# Results for crystals that contain chromium: degree of spin polarisation near the Fermi level and formation energy

The following 11 crystals that contain chromium were calculated with PBE. The program was VASP 6.6.1. The table shows their degree of spin polarisation near the Fermi level and formation energy.

```
crystal            degree of spin polarisation (%)  formation energy (eV/atom)
Cr2FeAuO4 (C2/m)                             98.17                     −1.2975
Na2CrO2 (Immm)                               76.50                     −1.4213
Ta3VCrC5 (R3m)                                9.75                     −0.4277
Cr3Co3Bi2 (P-6m2)                            23.72                      0.4769
VCr3C4 (Pmmm)                                38.94                     −0.0428
CrFeBP (Pmn2_1)                              35.94                     −0.2185
Ta3CrN4 (R-3m)                                2.09                     −0.7438
VCrO3 (R3)                                   25.05                     −2.1048
ZrNbCrN3 (I4mm)                               3.45                     −1.0475
CrP (rock salt)                              52.56                     −0.1915
ZrNb2Cr2N5 (Imm2)                             6.22                     −0.9110
```

For these crystals, the degree of spin polarisation near the Fermi level and the formation energy appear to be unrelated. On average, the formation energy is −1.6079 eV/atom for the 3 crystals that contain oxygen, and −0.3882 eV/atom for the rest. Among these crystals, the formation energy of Cr3Co3Bi2 is highest, namely 0.4769 eV/atom. That of VCrO3 is lowest, namely −2.1048 eV/atom.